Computed density, band gap, mean nearest-neighbour distance and net spin moment per atom of selected crystals that contain lutetium

For 8 crystals that contain lutetium, the table reports the density, band gap, mean nearest-neighbour distance and net spin moment per atom, computed at the PBE level in VASP.

```
crystal              density (g/cm³)  band gap (eV)  mean nearest-neighbour distance (Å)  net moment per atom (μB)
LuMnCoO4 (R3m)                 6.887            0.0                                 1.98                       1.0
LuGaFeO4 (R3m)                 7.009            0.0                                 2.01                       0.6
Lu2Ni3Si5 (Ibam)               7.529            0.0                                 2.39                       0.0
LuFeO3 (P6_3cm)                7.695            0.0                                 1.99                       0.8
PrLuSn6 (P4/mmm)               8.110            0.0                                 3.31                       0.3
LuCo4Ni (P-6m2)                9.699            0.0                                 2.48                       1.0
EuLuCdHg (I-4m2)               9.847            0.0                                 3.27                       1.8
EuLu3Cd2Hg2 (P-4m2)           10.499            0.0                                 3.19                       0.9
```

As a tendency, the density is higher for crystals whose mean nearest-neighbour distance is larger. The tendency does not hold for PrLuSn6 and EuLu3Cd2Hg2. Although the mean nearest-neighbour distance of PrLuSn6 is larger (3.31 Å compared with 3.19 Å), its density, 8.110 g/cm³, is lower than that of EuLu3Cd2Hg2, 10.499 g/cm³.

Of the crystals listed, EuLu3Cd2Hg2 has the highest density (10.499 g/cm³) and LuMnCoO4 the lowest (6.887 g/cm³). Of the crystals listed, 3 contain oxygen. Their mean density is 7.197 g/cm³, against 9.137 g/cm³ for the remainder. Band gaps calculated with PBE are usually smaller than measured ones.